### Properties of crystals of space group Pm: mean nearest-neighbour distance, density and formation energy

For 14 crystals of space group Pm, the mean nearest-neighbour distance, density and formation energy were calculated with PBEsol, using VASP 6.6.1, and are collected in the table.

```
crystal	mean nearest-neighbour distance (Å)	density (g/cm³)	formation energy (eV/atom)
NbCrB7C	1.8163	4.870	-0.09
MgCdCu2O4	1.9680	5.485	-1.10
FeCo2PtB4	1.9687	10.289	-0.33
Fe3PtB4	1.9726	10.014	-0.30
Si12GeC3	2.1083	2.875	0.25
NiPt4W2Si5	2.4272	12.873	-0.45
AlGa7Sb2As6	2.4765	5.182	-0.24
MgZn3Te2Se2	2.5104	5.030	-0.61
GaIn3As3P	2.5159	5.334	-0.22
ZnSnTeSe	2.5572	5.772	-0.30
ZrHf3Si3Ge	2.5745	9.546	-0.88
AlGa2InSb3As	2.5940	5.232	-0.10
GaIn7Sb2As6	2.6192	5.603	-0.16
CaHfHg3Pd7	2.6733	11.789	-0.38
```

At the top of the range in mean nearest-neighbour distance stands CaHfHg3Pd7 with 2.6733 Å. At the bottom stands NbCrB7C with 1.8163 Å. No clear relation between the density and the mean nearest-neighbour distance is seen in this table.